Values of substitution energy and change in volume per atom are given for 7 gallium-doped crystals. They were obtained from PBE+D3(BJ) calculations run in VASP.

| crystal | crystal structure | defect | substitution energy (eV) | change in volume (%) |
|---|---|---|---|---|
| Mo2SeS3 | R3m | Ga-doped, cell of 24 atoms | 4.5 | 1.08 |
| MgCl2 | CdI2 type | Ga-doped, cell of 27 atoms | 3.7 | 1.14 |
| PbI2 | CdI2 type | Ga-doped, −0.75% biaxial strain in the (0001) plane, cell of 27 atoms | 1.2 | -1.17 |
| SnS2 | CdI2 type | Ga-doped, cell of 27 atoms | 0.8 | -3.83 |
| TiSnS4 | P3m1 | Ga-doped, cell of 24 atoms | 0.5 | -4.10 |
| PtSn3Se8 | P2/m | Ga-doped, cell of 24 atoms | 0.2 | -3.97 |
| CrSiTe3 | R-3 | Ga-doped, cell of 30 atoms | 0.0 | -1.72 |

Crystals with a larger change in volume per atom tend to have a higher substitution energy. The trend does not hold for Ga-doped CrSiTe3 relative to Ga-doped TiSnS4: change in volume per atom -1.72 % against -4.10 %, substitution energy 0.0 eV against 0.5 eV. The crystal with the larger change in volume per atom thus has the lower substitution energy. Extremes of substitution energy: maximum 4.5 eV (Ga-doped Mo2SeS3), minimum 0.0 eV (Ga-doped CrSiTe3). Within the table, the 3 crystals that contain tin show a mean substitution energy of 0.5 eV, compared with 2.4 eV for those that do not. All defects are taken as neutral, and their energies are for atoms exchanged with the pure elements.